### Computed density and Young's modulus for crystals of space group R-3c

Below are 19 crystals of space group R-3c with their density and Young's modulus. All values were calculated with PET-OMAD-S using UPET.

\begin{tabular}{lrr}
\hline
crystal & density (g/cm³) & Young's modulus (GPa) \\
\hline
InF3 & 4.7 & 44 \\
Sc2Se3 & 4.6 & 79 \\
LuBSe3 & 5.9 & 58 \\
In2Se3 & 6.1 & 47 \\
Zr3C2 & 6.6 & 207 \\
Y2Se3 & 4.9 & 57 \\
Ti2O3 & 4.7 & 148 \\
GaBO3 & 5.0 & 266 \\
LuBS3 & 4.6 & 61 \\
GaF3 & 4.4 & 95 \\
TaAgO3 & 9.4 & 194 \\
CuAu2Sn3 & 10.6 & 68 \\
Al2Se3 & 4.7 & 103 \\
Ga2Se3 & 5.9 & 45 \\
Rh2O3 & 8.1 & 267 \\
CdCO3 & 5.0 & 96 \\
Pd2PtBi3 & 12.9 & 77 \\
La2O3 & 6.0 & 67 \\
Al2S3 & 2.9 & 136 \\
\hline
\end{tabular}

The Young's modulus doesn't follow the density in any obvious pattern across this table. The highest Young's modulus in the table belongs to Rh2O3, at 267 GPa, and the lowest Young's modulus belongs to InF3, at 44 GPa.

The mean Young's modulus is 173 GPa across the 6 crystals that contain oxygen, compared with 83 GPa across the others. The series Al2Se3 103 GPa, Ga2Se3 45 GPa, In2Se3 47 GPa swaps one element for the next one down its group, and the Young's modulus goes up at some steps and down at others.